### Worked example: density of states near the Fermi level and work function of films that contain nickel

In this exercise we look at 9 films that contain nickel. For each one, the density of states near the Fermi level and work function were calculated with r2SCAN+rVV10, using the unnamed plane-wave code. Before these calculations, the crystal structures had been relaxed with PBE.

| crystal | crystal structure | film | DOS within 0.2 eV of the Fermi level (states/eV per atom) | work function (eV) |
|---|---|---|---|---|
| NiPtRu2(010) | C2/m | 6.7 Å | 1.644 | 4.80 |
| Ni3RuN(010) | C2/m | 5.9 Å | 1.172 | 4.95 |
| HfNi4As2(001) | P4_2/mnm | 3.8 Å | 0.956 | 4.69 |
| Fe3CoNiPd(010) | Amm2 | 7.4 Å | 0.830 | 4.61 |
| ZrNiRuSi2(100) | I-4m2 | 7.7 Å | 0.683 | 4.61 |
| Al2Ni3Cu3(11-20) | R-3m | 8.1 Å | 0.570 | 4.95 |
| Ni2SiGe(010) | Pmc2_1 | 11.5 Å | 0.502 | 4.47 |
| Al4NiCu2(11-20) | R3m | 6.9 Å | 0.488 | 4.27 |
| Co2NiSi6(100) | I4/mmm | 5.7 Å | 0.472 | 5.02 |

Of all the crystals listed, NiPtRu2(010) has the highest density of states near the Fermi level, 1.644 states/eV per atom, while Co2NiSi6(100) has the lowest, 0.472 states/eV per atom. There is no obvious tendency linking density of states near the Fermi level and work function among these crystals. Among the crystals, 3 contain ruthenium. Their density of states near the Fermi level averages 1.166 states/eV per atom, and that of the other crystals averages 0.636 states/eV per atom.